This table brings together 6 crystals of three elements and reports their effective electron mass, band gap and effective hole mass, which we compute with PBE in VASP.

<table>
<tr><th>crystal</th><th>electron mass (mₑ)</th><th>band gap (eV)</th><th>hole mass (mₑ)</th></tr>
<tr><td>HfCdO3 (Cm)</td><td>0.3</td><td>2.1</td><td>1.4</td></tr>
<tr><td>Zr3HfS8 (Amm2)</td><td>0.2</td><td>0.9</td><td>0.4</td></tr>
<tr><td>Al6BiSb5 (P-4m2)</td><td>0.1</td><td>0.9</td><td>0.1</td></tr>
<tr><td>LuTaO4 (I4_1md)</td><td>1.1</td><td>3.4</td><td>2.8</td></tr>
<tr><td>Al4As3P (R3m)</td><td>0.3</td><td>1.4</td><td>0.3</td></tr>
<tr><td>Lu2SiO5 (P2_1/c)</td><td>0.5</td><td>4.6</td><td>2.1</td></tr>
</table>

Of the crystals in the table, 3 contain oxygen. Their mean band gap is 3.4 eV, against 1.1 eV for the remainder. Crystals with a larger band gap tend to have a larger effective electron mass as well. Compare Lu2SiO5 with LuTaO4: the band gap of Lu2SiO5, 4.6 eV, exceeds that of LuTaO4, 3.4 eV, yet the effective electron mass of Lu2SiO5, 0.5 mₑ, is smaller than the 1.1 mₑ of LuTaO4.